# Hafnium-doped crystals and their calculated substitution energy and maximum gap near the Fermi level

For 9 hafnium-doped crystals, the substitution energy and maximum gap near the Fermi level given below were obtained from PBEsol calculations performed in Quantum ESPRESSO.

| crystal | crystal structure | defect | substitution energy (eV) | max. gap near the Fermi level (eV) |
|---|---|---|---|---|
| TaAlO4 | Cmmm | Hf-doped, cell of 24 atoms | 0.4 | 2.28 |
| Ga4In2AsP5 | Cm | Hf-doped, cell of 24 atoms | 0.1 | 0.68 |
| LiTaO3 | R3c | Hf-doped, cell of 40 atoms | 1.2 | 3.38 |
| TaNbO5 | Pm | Hf-doped, cell of 28 atoms | 0.4 | 1.79 |
| Y2AlGaO6 | R3 | Hf-doped, cell of 40 atoms | 1.9 | 3.94 |
| Li2NbAsO6 | R3 | Hf-doped, cell of 40 atoms | 0.5 | 2.89 |
| CsRbSnI6 | F-43m | Hf-doped, cell of 36 atoms | −3.1 | 0.99 |
| ZrO2 | Pca2_1 | Hf-doped, cell of 24 atoms | −0.3 | 3.87 |
| PtSe2 | – | Hf-doped, sheet, cell of 36 atoms | −2.2 | 1.06 |

Across the table, substitution energy and maximum gap near the Fermi level tend to increase together: crystals with a higher substitution energy mostly have a larger maximum gap near the Fermi level. Comparing Hf-doped TaAlO4 with Hf-doped ZrO2 gives a counterexample. The substitution energy of Hf-doped TaAlO4 (0.4 eV) exceeds that of Hf-doped ZrO2 (−0.3 eV), while the maximum gap near the Fermi level of Hf-doped TaAlO4 (2.28 eV) is smaller than that of Hf-doped ZrO2 (3.87 eV). Another exception is found in Hf-doped Ga4In2AsP5 relative to Hf-doped PtSe2: the substitution energy is higher for Hf-doped Ga4In2AsP5 (0.1 eV versus −2.2 eV), whereas the maximum gap near the Fermi level is smaller for Hf-doped Ga4In2AsP5 (0.68 eV versus 1.06 eV). The lowest substitution energy in the table is that of Hf-doped CsRbSnI6 (−3.1 eV), and the highest substitution energy is that of Hf-doped Y2AlGaO6 (1.9 eV). A mean substitution energy of 0.7 eV is found for the 6 crystals that contain oxygen, against −1.7 eV for the rest.

Defect energies are for neutral defects, with atoms exchanged against the pure elements.